Volume per atom, formation energy and net spin moment per atom of crystals that contain zinc: Calculated Values

Calculated with PBE in VASP, the volume per atom, formation energy and net spin moment per atom of 14 crystals that contain zinc are collected in the table below.

| crystal | structure | volume per atom (Å³) | formation energy (eV/atom) | net moment per atom (μB) |
|---|---|---|---|---|
| V3ZnAu2 | I-42d | 16.7 | 0.15 | 0.00 |
| Mn2ZnSi2 | Pmma | 13.0 | -0.20 | 0.00 |
| Zn5Co2Rh5C3 | Pmma | 11.9 | 0.02 | 0.00 |
| ZnCo | NiAs type | 12.3 | 0.05 | 0.67 |
| Zn3CoPd | P4/mmm | 13.5 | -0.21 | 0.00 |
| ZnFeC2O6 | R-3 | 9.9 | -1.31 | 0.40 |
| MnZnO2 | I4_1/amd | 10.7 | -1.27 | 1.24 |
| MnZnCo4S8 | F-43m | 15.9 | -0.50 | 0.36 |
| LuZn6Ni6 | P6/mmm | 13.5 | -0.28 | 0.00 |
| YZn2Fe2Ni | P6/mmm | 15.4 | -0.11 | 0.78 |
| Zn2GaCo2Pd5 | C2/m | 14.2 | -0.25 | 0.00 |
| Mn3Zn2Ga | P4/mmm | 13.5 | -0.02 | 1.40 |
| Zn3CuO4 | Cm | 12.3 | -1.15 | 0.12 |
| Mn3Zn2Tl | P4/mmm | 15.9 | 0.24 | 1.72 |

A mean net spin moment per atom of 0.94 μB holds for the 5 crystals that contain manganese. The remaining ones average 0.22 μB. The formation energy does not follow the net spin moment per atom in any clear way here.